**Volume per atom and density of states near the Fermi level of crystals of three elements**

Below are 8 crystals of three elements. For each, the volume per atom and density of states near the Fermi level are given. The values come from PBE calculations in Quantum ESPRESSO 7.5.

| crystal | volume per atom (Å³) | DOS within 0.2 eV of the Fermi level (states/eV per atom) |
|---|---|---|
| VAlC2 (R-3m) | 9.3 | 0.261 |
| MgAuN (half-Heusler) | 14.5 | 0.284 |
| GaMo6P (Pm-3) | 14.8 | 0.441 |
| Ta3Nb2Ru5 (P2/m) | 16.0 | 0.609 |
| ZrTaSi2 (Pmmn) | 17.2 | 0.420 |
| In4NiAg (I422) | 21.0 | 0.481 |
| LaMgGe (I4_1md) | 26.1 | 0.784 |
| La3ScIn2 (P-3m1) | 30.9 | 1.473 |

In most cases a higher density of states near the Fermi level goes with a larger volume per atom. This is a tendency, not a law. Not every pair fits. For GaMo6P the density of states near the Fermi level is 0.441 states/eV per atom and the volume per atom is 14.8 Å³. For ZrTaSi2 they are 0.420 states/eV per atom and 17.2 Å³. The volume per atom of GaMo6P is smaller, although its density of states near the Fermi level is higher. The density of states near the Fermi level ranges from 0.261 states/eV per atom for VAlC2 to 1.473 states/eV per atom for La3ScIn2.